# Calculated elastic constant C11 and Young's modulus of crystals that contain tin

Here we have 16 crystals that contain tin. For each one the table gives the elastic constant C11 and Young's modulus. These are calculated values, from GFN1-xTB runs in tblite 0.8.0.

```
crystal    structure  C11 (GPa)  Young's modulus (GPa)
Si5Sn3         P-43m       99.8                     69
Ge4Sn5C          R3m       79.8                     42
SiGeSn3          R3m       92.2                     51
Si3Ge2Sn5        R3m       85.2                     54
GeSn           P-3m1       65.0                     36
Si2Ge5Sn3        R3m       94.6                     66
Si6GeSn3         R3m      107.0                     75
Si2Sn          P-3m1      105.5                     76
Si7GeSn2         R3m      107.9                     76
Rh7Sn          Fm-3m      311.0                    269
Ge3Sn          P-6m2       97.8                     69
Ge4Sn5Pb         R3m       73.2                     47
Si14GeSn       P-4m2      143.0                    107
Si6GeSn          R3m      136.2                     96
Si14GeSn       P-42m      124.3                    109
Ge7Sn5            P3       98.6                     65
```

For Rh7Sn the Young's modulus is 269 GPa. No crystal in the table goes above that. For GeSn it is 36 GPa, and none goes below. A rough rule holds in this set. A higher Young's modulus tends to come with a higher elastic constant C11. Treat it as a tendency only. Not every pair follows the trend. For Si3Ge2Sn5 the Young's modulus is 54 GPa and the elastic constant C11 is 85.2 GPa. For SiGeSn3 they are 51 GPa and 92.2 GPa. So Si3Ge2Sn5 has the higher Young's modulus, but its elastic constant C11 is lower. Compare two groups. Group one: the 13 crystals that contain germanium, with a mean Young's modulus of 69 GPa. Group two: the rest, with 138 GPa.